For 6 crystals of space group P-3m1, we calculate the Fermi velocity, electron–phonon coupling constant, electron mean free path at 300 K and Young's modulus with r2SCAN, running the calculations in the unnamed plane-wave code, and collect the results in the table below.

```
crystal	mean Fermi velocity (×10⁵ m/s)	electron–phonon coupling λ	electron mean free path at 300 K (nm)	Young's modulus (GPa)
TaMo2	7.355	0.25	17.90	266
AlAg	8.705	0.34	19.54	81
InAg2Au	11.077	0.42	13.31	41
Nb2Mo	5.602	0.56	6.97	150
TaVC2	3.602	0.56	3.55	460
Zr2PC	3.278	1.59	1.73	194
```

No crystal here has a Young's modulus above that of TaVC2, 460 GPa, and none falls below that of InAg2Au, 41 GPa. Crystals with a higher Young's modulus mostly have a lower Fermi velocity. With a Young's modulus of 266 GPa, TaMo2 outranks Nb2Mo at 150 GPa. Its Fermi velocity, however, comes out higher: 7.355 ×10⁵ m/s for TaMo2 against 5.602 ×10⁵ m/s for Nb2Mo.